Each row of the table is one of 8 films that contain selenium. The columns hold ionisation energy and band gap. These were obtained from calculations with PBEsol+D3 in GPAW 26.7.0. The calculations start from structures that had already been relaxed with r2SCAN.

```
crystal,crystal structure,film,ionisation energy (eV),band gap (eV)
NaInSe2(11-20),R-3m,9.9 Å,4.9,0.98
ZnHgTeSe(11-20),R3m,8.6 Å,5.3,1.13
Mg5Te3Se2(100),C2/m,13.7 Å,5.2,1.21
GaAgSe2(110),I-42d,8.4 Å,5.7,1.40
BeCd4Te3Se2(010),Cm,8.7 Å,5.5,1.62
MgCd2Te2Se(11-20),P3m1,6.7 Å,5.5,1.82
Cd5SeS4(100),Imm2,4.2 Å,6.0,2.22
MgSe(11-20),wurtzite,8.4 Å,6.3,2.85
```

The ionisation energy ranges from 4.9 eV for NaInSe2(11-20) to 6.3 eV for MgSe(11-20). Sorting by band gap gives a rough picture of the ionisation energy. Crystals with a larger band gap mostly also have a higher ionisation energy. MgCd2Te2Se(11-20) and GaAgSe2(110) are an example of an exception. Although the band gap of MgCd2Te2Se(11-20) is larger, at 1.82 eV against 1.40 eV, its ionisation energy is lower, at 5.5 eV against 5.7 eV.